This table covers 10 crystals of two elements. For each crystal it gives elastic constant C44 and minimum optical phonon frequency, as calculated with PET-OMAD-S in UPET.

| crystal | C44 (GPa) | min. optical phonon at Γ (cm⁻¹) |
|---|---|---|
| Nb2S5 (I4/mmm) | 7.48 | -61 |
| Cd3Sb2 (Pn-3m) | 4.39 | -55 |
| Ta3Ge5 (P4/mmm) | 52.01 | -52 |
| HgS (wurtzite) | 11.19 | 19 |
| Bi4S3 (R-3m) | 25.77 | 28 |
| Mg3Bi2 (P-3m1) | 15.45 | 55 |
| Zr3Hf (Cu3Au type) | 38.53 | 108 |
| TaAs2 (I4/mmm) | 72.88 | 136 |
| WSi (WC type) | 194.54 | 350 |
| TiS (WC type) | 142.57 | 361 |

At 361 cm⁻¹, TiS has the highest minimum optical phonon frequency in the table. At the other end stands Nb2S5, with -61 cm⁻¹. Where the minimum optical phonon frequency is higher, the elastic constant C44 is usually higher too. The tendency fails for Mg3Bi2 and Ta3Ge5. The minimum optical phonon frequency is 55 cm⁻¹ for Mg3Bi2 and -52 cm⁻¹ for Ta3Ge5. The elastic constant C44 is 15.45 GPa for Mg3Bi2 and 52.01 GPa for Ta3Ge5, so that of Mg3Bi2 is lower.

A negative value in this table stands for an imaginary phonon frequency. An imaginary frequency means that the structure is not stable in this form.